Table of density and mean nearest-neighbour distance: crystals that contain antimony

The density and mean nearest-neighbour distance of 11 crystals that contain antimony were computed with MACE 0.3.16, using MACE-MPA-0, and are shown in the following table. One column, the mean atomic mass, comes from the formula rather than from the calculations. It should be remembered that not all of these crystals need be makeable. The calculations do not decide this, and some exist only on paper.

```
crystal         structure  mean atomic mass (u)  density (g/cm³)  mean nearest-neighbour distance (Å)
TaSbO5               Amm2                 54.67             6.38                               1.9472
AgSbO3                R-3                 55.53             6.44                               2.0973
GaB3Sb3P              R3m                 62.30             5.52                               2.1690
Al2GaSb2As           Imm2                 73.69             4.42                               2.5536
GaB2Sb3              Imm2                 76.10             5.88                               2.3631
ZrZn4Sb2As2        P4/mmm                 82.90             6.02                               2.6932
CuSiSb2            P4/mmm                 83.79             6.78                               2.9662
InCo2Sb              P2_1                 88.61             9.30                               2.5640
Al3In2Sb5             R3m                 91.94             4.73                               2.7142
Sr2MgCd3Bi2Sb2         Cm                119.83             6.20                               3.0287
Ba4BiSb              Cmmm                146.68             5.46                               3.6058
```

Crystals with a larger mean nearest-neighbour distance mostly have a higher mean atomic mass as well. One exception is Al2GaSb2As. Its mean nearest-neighbour distance is larger than that of GaB2Sb3 (2.5536 Å against 2.3631 Å), and still its mean atomic mass, at 73.69 u, is lower than that of GaB2Sb3, at 76.10 u.